For 9 crystals of space group P-6m2 that contain oxygen, the table gives density and volume per atom as calculated with PBE in VASP.

```
crystal    density (g/cm³)  volume per atom (Å³)
La4Bi2O3             7.250                25.999
La4Sb2O3             6.188                25.260
La4As2O3             6.051                22.975
La4P2O3              5.555                22.106
Y4P2O3               4.662                18.427
LaYSc2O6             4.732                14.517
MgIn2SnO6            5.925                13.134
MgCuO2               4.441                11.202
Li2TiZnO4            3.675                10.796
```

Crystals with a higher density mostly have a larger volume per atom as well. Compare MgIn2SnO6 with Y4P2O3: density 5.925 g/cm³ against 4.662 g/cm³, volume per atom 13.134 Å³ against 18.427 Å³. The density of MgIn2SnO6 is higher, and still its volume per atom is smaller. The density of a crystal follows from two numbers: the mean atomic mass in u and the volume per atom in Å³. Their ratio, times 1.6605, is the density in g/cm³.